**Films that contain zirconium: surface energy and minimum direct gap**

I calculated the surface energy and minimum direct gap of 13 films that contain zirconium with PBE, using Quantum ESPRESSO 7.5, and the table lists the results.

```
crystal            crystal structure    film  surface energy (J/m²)  minimum direct gap (eV)
Li2ZrO3(010)                    C2/c  13.6 Å                   2.23                    3.007
ZrHfNi2Sn2(11-20)                R3m   4.3 Å                   1.66                    0.381
ZrHfC2(10-10)                   R-3m   3.8 Å                   2.72                    0.489
ZrSiC2(11-20)                 P6_3mc   6.6 Å                   1.14                    0.983
ZrGeTe4(110)                  Cmc2_1   7.7 Å                   0.49                    0.463
SrZrO3(100)                     Pnma   8.8 Å                   1.09                    3.562
CaZrPN(11-20)                    R3m   7.1 Å                   0.89                    1.040
Sr2ZrHfO6(100)                  I4/m   8.7 Å                   1.12                    3.646
ZrHfO4(100)                     Pmmn   7.2 Å                   0.92                    3.674
ZrO2(010)                     P2_1/c  10.5 Å                   2.20                    1.976
ZrTiO4(001)                     P2_1  10.3 Å                   2.11                    2.701
BaSrZr2O6(100)                 I-42m  11.8 Å                   1.01                    3.632
MgZrO3(11-20)                    R3c  10.7 Å                   1.41                    3.839
```

Of the crystals listed, ZrHfC2(10-10) has the highest surface energy, 2.72 J/m², and ZrGeTe4(110) the lowest, 0.49 J/m². Between minimum direct gap and surface energy there is no evident link in these data.